Below you'll find 6 crystals of space group P-3m1 that contain antimony with their density and lattice parameter a. These are calculated values. The method was AM05, run in SIESTA 5.4.2. The mean atomic mass column comes straight from the formula, not from any calculation.

| crystal | density (g/cm³) | mean atomic mass (u) | a (Å) |
|---|---|---|---|
| Sb2O3 | 6.8 | 58 | 3.806 |
| BaMg2Sb2 | 4.5 | 86 | 4.775 |
| NiCuSb2 | 8.4 | 91 | 4.064 |
| CaCd2Sb2 | 6.0 | 102 | 4.667 |
| SrCd2Sb2 | 6.1 | 111 | 4.737 |
| BaCd2Sb2 | 6.3 | 121 | 4.803 |

The lattice parameter a ranges from 3.806 Å for Sb2O3 to 4.803 Å for BaCd2Sb2. Crystals with a larger lattice parameter a mostly have a higher mean atomic mass as well. It is a tendency, not a strict rule. Compare BaMg2Sb2 with CaCd2Sb2. BaMg2Sb2 has the larger lattice parameter a of the two, 4.775 Å against 4.667 Å. Its mean atomic mass is still lower, 86 u against 102 u. Similar lattice parameter a doesn't mean similar mean atomic mass here. BaMg2Sb2 and BaCd2Sb2 have 4.775 Å and 4.803 Å for the first, and 86 u and 121 u for the second.